## A computational survey of formation energy, band gap and effective electron mass in crystals of space group P3 that contain oxygen

For 10 crystals of space group P3 that contain oxygen, the formation energy, band gap and effective electron mass given below were computed with the unnamed plane-wave code at the r2SCAN level.

| crystal | formation energy (eV/atom) | band gap (eV) | electron mass (mₑ) |
|---|---|---|---|
| Na3S2O | −1.1087 | 1.554 | 0.34 |
| Na6SO5 | −1.1573 | 1.877 | 0.60 |
| K4TaSbO6 | −2.0389 | 3.521 | 1.32 |
| Ba2GaIn3O8 | −2.0625 | 2.133 | 0.33 |
| SrAlGaGe2O8 | −2.4240 | 4.073 | 0.43 |
| Ba2AlGa3O8 | −2.6488 | 3.925 | 0.41 |
| Ba2Al3InO8 | −2.9715 | 3.448 | 0.49 |
| Ba2Al3GaO8 | −3.0983 | 4.338 | 0.45 |
| Ba2Sc3GaO8 | −3.1488 | 3.704 | 0.51 |
| Ba2ScAl3O8 | −3.3332 | 4.258 | 0.48 |

Of all entries, Ba2Al3GaO8 shows the largest band gap, 4.338 eV, whereas the band gap of Na3S2O, 1.554 eV, is the smallest. With some exceptions, the crystals with a higher formation energy show a smaller band gap. This tendency is not without exceptions. Although SrAlGaGe2O8 has the higher formation energy (−2.4240 eV/atom against −2.9715 eV/atom for Ba2Al3InO8), its band gap of 4.073 eV is larger than that of Ba2Al3InO8, 3.448 eV. Although K4TaSbO6 and Ba2GaIn3O8 have nearly the same formation energy (−2.0389 eV/atom and −2.0625 eV/atom), their band gap differs clearly, at 3.521 eV and 2.133 eV.